**Computed values of minimum optical phonon frequency, transverse speed of sound, shear modulus and longitudinal speed of sound for crystals that contain antimony**

I used UPET with PET-OMAD-S to calculate the minimum optical phonon frequency, transverse speed of sound, shear modulus and longitudinal speed of sound of 11 crystals that contain antimony. The table collects the results.

| crystal | min. optical phonon at Γ (cm⁻¹) | transverse speed of sound (km/s) | shear modulus (GPa) | longitudinal speed of sound (km/s) |
|---|---|---|---|---|
| Ti3Sb (Pm-3n) | 93.30 | 2.4 | 36 | 4.96 |
| Al2SbP (P-4m2) | 93.17 | 3.1 | 33 | 5.58 |
| GaBSbP (P3m1) | 75.78 | 3.3 | 57 | 5.64 |
| GaAlSb2 (R-3m) | 68.98 | 1.8 | 19 | 3.74 |
| AlGa2SbAs2 (Pmn2_1) | 47.59 | 2.7 | 35 | 4.64 |
| Na3Sb (P6_3/mmc) | 45.59 | 2.2 | 13 | 3.65 |
| Ga4SbAs2P (R3m) | 41.77 | 2.6 | 35 | 4.59 |
| Al5Sb4As (R3m) | 38.54 | 2.7 | 30 | 4.73 |
| Ga5Sb2As2P (R3m) | 35.68 | 2.5 | 33 | 4.41 |
| In5Sb2P3 (Imm2) | 31.68 | 2.1 | 24 | 4.01 |
| Ga7SbAs5P (R3m) | 31.38 | 2.6 | 36 | 4.60 |

Of the crystals listed, GaBSbP has the highest longitudinal speed of sound (5.64 km/s) and Na3Sb the lowest longitudinal speed of sound (3.65 km/s). As a rule, the longitudinal speed of sound and the transverse speed of sound rise together in this table, though not in every case. I note Ti3Sb and Ga4SbAs2P as one departure from the rule. The longitudinal speed of sound of Ti3Sb (4.96 km/s) is higher than that of Ga4SbAs2P (4.59 km/s), and still its transverse speed of sound, 2.4 km/s, is lower than 2.6 km/s.